### Results for crystals that contain copper: maximum atomic spin moment and Fermi velocity

SIESTA was used to calculate maximum atomic spin moment and Fermi velocity at the PBEsol level for 11 crystals that contain copper, and the table reports the values obtained. Structural relaxation was performed separately, with PBE.

| crystal | max. spin moment of an atom (μB) | mean Fermi velocity (×10⁵ m/s) |
|---|---|---|
| CoCu (WC type) | 1.6 | 3.09 |
| AlCoCu (half-Heusler) | 0.7 | 2.60 |
| NiCu (P4/nmm) | 0.4 | 2.52 |
| FeCuSO (P3m1) | 3.6 | 1.86 |
| CoNiCu2 (P2/m) | 1.7 | 2.49 |
| ZrTiCu2 (P4/mmm) | 0.0 | 2.00 |
| CoNiCu (I4mm) | 1.7 | 3.11 |
| CoNiCu (Imm2) | 1.7 | 2.31 |
| Fe2CoCu (Pmmm) | 2.6 | 2.96 |
| MnCuAuPt (Pmm2) | 4.0 | 7.60 |
| Co2NiCu (Pmm2) | 1.7 | 2.52 |

Of all entries, MnCuAuPt has the largest maximum atomic spin moment, 4.0 μB, and ZrTiCu2 the smallest, 0.0 μB. From these data, no systematic connection between maximum atomic spin moment and Fermi velocity can be stated.